For 13 crystals that contain sulfur, the density, Young's modulus, Poisson's ratio and bulk modulus were calculated with MACE-MPA-0 using MACE, and the results are collected in the table below.

| crystal | structure | density (g/cm³) | Young's modulus (GPa) | Poisson's ratio | bulk modulus (GPa) |
|---|---|---|---|---|---|
| EuTiSO2 | P4/mmm | 5.79 | 182.1 | 0.2766 | 135.83 |
| Si2Ge2SN4O | Cm | 3.74 | 187.0 | 0.2434 | 121.50 |
| Al2GaInS6 | P-6m2 | 3.41 | 51.8 | 0.3922 | 80.08 |
| Sc3InFe2S8 | R-3m | 3.48 | 62.2 | 0.3702 | 79.87 |
| Al2NiS4 | C2/m | 3.42 | 48.9 | 0.3933 | 76.35 |
| NaLaSO | P4/nmm | 4.36 | 77.6 | 0.2856 | 60.32 |
| ScAgS2 | I-42d | 3.64 | 21.9 | 0.4251 | 48.83 |
| ZnHg3Se2S2 | Cm | 6.80 | 42.0 | 0.3506 | 46.86 |
| Ba4S3O | Pm-3m | 4.41 | 64.8 | 0.2536 | 43.86 |
| Pb8TeSe6S | P2/m | 7.79 | 55.3 | 0.2861 | 43.06 |
| Li2ZnSnS4 | Pmn2_1 | 3.09 | 49.6 | 0.2913 | 39.63 |
| Sr6Si2SO | C2/m | 3.54 | 40.9 | 0.3102 | 35.89 |
| SnPbTeS | Pm | 6.20 | 29.2 | 0.2984 | 24.11 |

Crystals with a higher Poisson's ratio tend to have a lower Young's modulus, although the relation is not strict. Compared with SnPbTeS, Al2GaInS6 has the higher Poisson's ratio (0.3922 against 0.2984) and nevertheless the higher Young's modulus (51.8 GPa against 29.2 GPa), contrary to the tendency. Some of the crystals considered here exist only on paper, and calculations of this kind cannot reveal which of them can be made.